For 7 point defects in crystals that contain copper, distance to the site's neighbours, change in volume per atom and maximum gap near the Fermi level as calculated with LDA using SIESTA 5.4.2.

| crystal | crystal structure | defect | mean distance to neighbours (Å) | change in volume (%) | max. gap near the Fermi level (eV) |
|---|---|---|---|---|---|
| CuInS2 | I-42d | Pb-doped, cell of 32 atoms | 2.774 | 5.369 | 0.3 |
| CdCu2SnTe4 | I-42m | Mg-doped, cell of 32 atoms | 2.767 | 2.478 | 0.5 |
| TaCu3S4 | P-43m | Cd-doped, cell of 32 atoms | 2.542 | 2.280 | 1.7 |
| CuBiSCl2 | Cmcm | 16.7% Zn | 2.332 | 1.554 | 0.5 |
| NbCu3S4 | P-43m | 12.5% P | 2.324 | 0.102 | 1.4 |
| CuI | P3m1 | 16.7% Te | 2.579 | −1.722 | 0.9 |
| Cu4I3Cl | P-42m | 16.7% S, −1% biaxial strain in the (001) plane | 2.179 | −4.343 | 1.3 |

Where change in volume per atom is larger, distance to the site's neighbours is mostly larger as well. For CuBiSCl2 with 16.7% Zn the change in volume per atom is larger than for CuI with 16.7% Te (1.554 %, −1.722 %), but the distance to the site's neighbours is smaller (2.332 Å, 2.579 Å). Change in volume per atom ranges from −4.343 % for Cu4I3Cl with 16.7% S to 5.369 % for Pb-doped CuInS2. Mean change in volume per atom: 2.326 % for the 4 crystals that contain sulfur, −1.196 % for the rest.